Listed here are 13 crystals that contain zinc with their volume per atom, formation energy and band gap, all calculated with SCAN using VASP.

| crystal | structure | volume per atom (Å³) | formation energy (eV/atom) | band gap (eV) |
|---|---|---|---|---|
| ZnBeS2 | P-4m2 | 16.744 | -1.080 | 3.50 |
| ZnGa4CdO8 | F-43m | 10.901 | -1.939 | 2.58 |
| Mg3Zn3Se4O2 | R32 | 19.392 | -1.074 | 0.00 |
| Ba3ZnO | Pm-3m | 32.296 | -1.166 | 0.00 |
| MgZnCd2O4 | Amm2 | 14.547 | -1.703 | 0.89 |
| CsZnF3 | cubic perovskite | 14.896 | -2.751 | 4.49 |
| ZnAgH2 | P4/mmm | 11.329 | 0.502 | 0.00 |
| ZnN | zinc blende | 11.580 | 0.505 | 0.00 |
| ZnCd3N | Pm-3m | 18.993 | 0.535 | 0.00 |
| K2ZnO2 | Immm | 17.398 | -1.331 | 0.78 |
| ZnCdTe2 | P-4m2 | 31.405 | -0.466 | 1.16 |
| Zn2TeSe | R3m | 25.341 | -0.598 | 0.96 |
| SrMg2ZnIn | I4mm | 25.645 | -0.325 | 0.00 |

At 32.296 Å³, the volume per atom of Ba3ZnO is the largest in the table. The volume per atom of ZnGa4CdO8, at 10.901 Å³, is the smallest. In this table the volume per atom and the band gap show no clear relation.